The table below gives the calculated volume per atom and density of 8 crystals of space group I422 that contain nickel, obtained with PET-OMat-S in UPET 0.3.1. The mean atomic mass column is derived from the formula and is not a result of the runs.

```
crystal	volume per atom (Å³)	density (g/cm³)	mean atomic mass (u)
In4NiCu	19.311	8.334	96.9
NiRhPb4	22.595	12.131	165.1
SrCaNi8Sn4	16.980	7.489	76.6
Ni4BC	8.707	8.187	42.9
Ta4CoNi	15.570	14.956	140.2
ZnAl4Ni	15.033	4.271	38.7
Ta4NiPt	16.729	16.172	162.9
NiHgPb4	26.314	11.444	181.3
```

Of these crystals, NiHgPb4 has the largest volume per atom, at 26.314 Å³, whilst Ni4BC has the smallest volume per atom, at 8.707 Å³. The mean atomic mass generally follows the volume per atom: where one is larger, the other is usually higher. Not every pair fits. In4NiCu has a volume per atom of 19.311 Å³ and Ta4NiPt one of 16.729 Å³, yet the mean atomic mass of In4NiCu (96.9 u) is lower than that of Ta4NiPt (162.9 u). A second case of this kind involves SrCaNi8Sn4 and Ta4CoNi: with a volume per atom of 16.980 Å³ against 15.570 Å³, SrCaNi8Sn4 has the larger volume per atom of the two, but a mean atomic mass of 76.6 u, which is lower than the 140.2 u found for Ta4CoNi. Although their volumes per atom are close, at 16.980 Å³ for SrCaNi8Sn4 and 16.729 Å³ for Ta4NiPt, the mean atomic masses differ clearly: 76.6 u against 162.9 u.